# Density and formation energy of crystals of space group Pnma

Using GPAW 26.7.0 and PBEsol, the density and formation energy were calculated for 8 crystals of space group Pnma. The results are tabulated below.

| crystal | density (g/cm³) | formation energy (eV/atom) |
|---|---|---|
| MgGeO3 | 5.171 | -2.1451 |
| Co2P | 7.988 | -0.6070 |
| CuSbS2 | 5.168 | -0.3007 |
| SrGaIn | 5.839 | -0.4962 |
| Rb3LiGe4 | 3.667 | -0.2487 |
| K3LiGe4 | 3.003 | -0.2546 |
| Na3LiGe4 | 3.281 | -0.1901 |
| Cs3LiGe4 | 4.245 | -0.2811 |

There is a general tendency for the formation energy to decrease as the density increases, with some departures from it. The trend does not hold for Co2P and MgGeO3. Although the density of Co2P is higher (7.988 g/cm³ compared with 5.171 g/cm³), its formation energy of -0.6070 eV/atom is higher than the -2.1451 eV/atom of MgGeO3.